Calculated values of the minimum direct gaps follow for 7 crystals of space group Cm. The method is r2SCAN+D4, and the program is VASP. The geometries come from an earlier relaxation with r2SCAN+D3(BJ). The mean atomic mass requires no calculation beyond the formula.

<table>
<tr><th>crystal</th><th>minimum direct gap (eV)</th><th>mean atomic mass (u)</th></tr>
<tr><td>Bi2Sb4Te8Se</td><td>0.468</td><td>133.65</td></tr>
<tr><td>AlIn7Te8</td><td>0.919</td><td>115.72</td></tr>
<tr><td>AlIn7Se8</td><td>1.036</td><td>91.41</td></tr>
<tr><td>BiSb5Te9</td><td>0.352</td><td>131.08</td></tr>
<tr><td>Bi3SbTe6</td><td>0.581</td><td>151.43</td></tr>
<tr><td>AlIn7S8</td><td>1.494</td><td>67.95</td></tr>
<tr><td>GaInSeS</td><td>1.963</td><td>73.89</td></tr>
</table>

The minimum direct gap ranges from 0.352 eV for BiSb5Te9 to 1.963 eV for GaInSeS. In most cases, a crystal whose minimum direct gap is larger has a lower mean atomic mass. Bi3SbTe6 and BiSb5Te9 run against this tendency. Bi3SbTe6 has the larger minimum direct gap, 0.581 eV against 0.352 eV, but its mean atomic mass, 151.43 u, is higher than the 131.08 u of BiSb5Te9. The minimum direct gap decreases at every step along AlIn7S8 1.494 eV, AlIn7Se8 1.036 eV, AlIn7Te8 0.919 eV, where only one element changes down a group. For the 4 crystals that contain tellurium, the minimum direct gap averages 0.580 eV, compared with 1.498 eV for all others.